We calculated the minimum direct gaps of 10 crystals that contain tellurium. The method was HSE06, and the program was VASP. The results fill the table below. Before these calculations, the structures had been relaxed with PBE. Unlike the other values, the mean atomic mass is fixed by the formula alone.

```
crystal            minimum direct gap (eV)  mean atomic mass (u)
LaCuTeO (P4/nmm)                     2.350                  86.5
Sc2Ge2Te5 (Cm)                       1.743                  97.0
Ru2Sb2TeS (P2_1)                     1.403                 100.9
CdPbTe2 (R-3m)                       1.361                 143.7
Rb2Pd3Te4 (Fddd)                     1.357                 111.2
Pb6Te3Se2S (C2)                      1.038                 151.3
Ge2Bi2Te5 (Cm)                       0.540                 133.5
AgInTe2 (P-4m2)                      0.540                 119.5
HgCdTe2 (R3m)                        0.418                 142.1
Zn2Cd2TeS3 (P3m1)                    0.362                  72.4
```

Does the minimum direct gap follow the mean atomic mass here? Not in any clear way. 3 crystals in the table contain cadmium. Their mean minimum direct gap is 0.714 eV. For the rest, it is 1.282 eV. One caution applies. Some of these crystals exist only on paper, and calculations like these do not reveal which ones can be made.